### Table of mean nearest-neighbour distance and surface energy for films with (010) faces

Calculated values of the mean nearest-neighbour distance and surface energy follow for 13 films with (010) faces. The method is MACE-MPA-0, and the program is MACE 0.3.16.

| crystal | crystal structure | film | mean nearest-neighbour distance (Å) | surface energy (J/m²) |
|---|---|---|---|---|
| SiO2(010) | Pna2_1 | 17.8 Å | 1.610 | 1.866 |
| SnSiO4(010) | Cmmm | 9.7 Å | 1.866 | 1.187 |
| TiGeO4(010) | Cmmm | 16.1 Å | 1.895 | 0.820 |
| Ca2CuO3(010) | Immm | 5.7 Å | 2.074 | 1.145 |
| WP2(010) | Cmc2_1 | 22.2 Å | 2.274 | 1.201 |
| Ga3AlAs4(010) | Cm | 4.0 Å | 2.447 | 0.537 |
| TaIrSi(010) | Pnma | 7.6 Å | 2.472 | 2.809 |
| HfMoAs4(010) | Cm | 5.0 Å | 2.517 | 1.245 |
| Al2Ga3Sb3As2(010) | Cm | 8.4 Å | 2.526 | 0.474 |
| Cu2Pt(010) | P2_1/m | 6.7 Å | 2.544 | 1.669 |
| Mg6Se5S(010) | C2/m | 11.5 Å | 2.618 | 0.532 |
| TaNbAl6(010) | C2/m | 7.7 Å | 2.670 | 2.037 |
| SnPbTe2(010) | C2/m | 11.5 Å | 3.114 | 0.284 |

In the table, TaIrSi(010) has the highest surface energy, at 2.809 J/m², and SnPbTe2(010) has the lowest surface energy, at 0.284 J/m². In this table, the surface energy and the mean nearest-neighbour distance show no clear relation. Mean surface energy: 1.954 J/m² for the 3 crystals that contain silicon, 0.994 J/m² for the rest.